The values of band gaps shown here for 8 crystals of three elements come from HSE06+D3(BJ) calculations carried out in VASP. Before these calculations, all structures had been relaxed using r2SCAN+D3(BJ). The mean atomic mass was worked out from the formula of each crystal, not from the calculations.

```
crystal           band gap (eV)  mean atomic mass (u)
Al2SeS (R3m)                2.1                  41.2
SiGe3S8 (I-42m)             2.3                  41.9
GaSeBr7 (Pc)                3.1                  78.7
W4SeS7 (Cm)                 1.5                  86.6
VSn3Se8 (P-3m1)             0.0                  86.6
PtSeS (P3m1)                0.4                 102.0
W3Se5S (Cm)                 1.5                 108.7
Hf2NbTe6 (P-31m)            0.0                 135.1
```

Crystals with a larger band gap mostly show a lower mean atomic mass, with some exceptions. One exception is W3Se5S against VSn3Se8: W3Se5S has the larger band gap (1.5 eV against 0.0 eV), yet its mean atomic mass is higher, at 108.7 u compared with 86.6 u. The same happens with GaSeBr7 and Al2SeS: GaSeBr7 has the larger band gap (3.1 eV vs 2.1 eV), while its mean atomic mass (78.7 u) is higher than that of Al2SeS (41.2 u).